In this round I calculated net spin moment per atom and density of states near the Fermi level for 6 crystals that contain ruthenium using VASP 6.6.1 with r2SCAN, and I list the values here. All structures were relaxed beforehand with PBEsol, and I kept them fixed for the calculations reported here.

| crystal | net moment per atom (μB) | DOS within 0.2 eV of the Fermi level (states/eV per atom) |
|---|---|---|
| Sr2NbRuO6 (C2/m) | 0.100 | 0.297 |
| Sr2RuSnO6 (C2/m) | 0.200 | 0.430 |
| FeRuTeC (Pmn2_1) | 0.000 | 0.610 |
| MnAl2Pt4Ru (R-3m) | 0.590 | 0.692 |
| Ru4SiGe (P-6m2) | 0.399 | 0.897 |
| CoNiRu (Pmm2) | 0.856 | 1.022 |

I find the largest net spin moment per atom for CoNiRu, at 0.856 μB, and the smallest net spin moment per atom for FeRuTeC, at 0.000 μB. On the whole, a larger net spin moment per atom is mostly found in the crystals whose density of states near the Fermi level is higher. I note an exception in FeRuTeC compared with Sr2NbRuO6: its density of states near the Fermi level is higher (0.610 states/eV per atom versus 0.297 states/eV per atom), while its net spin moment per atom is smaller (0.000 μB versus 0.100 μB).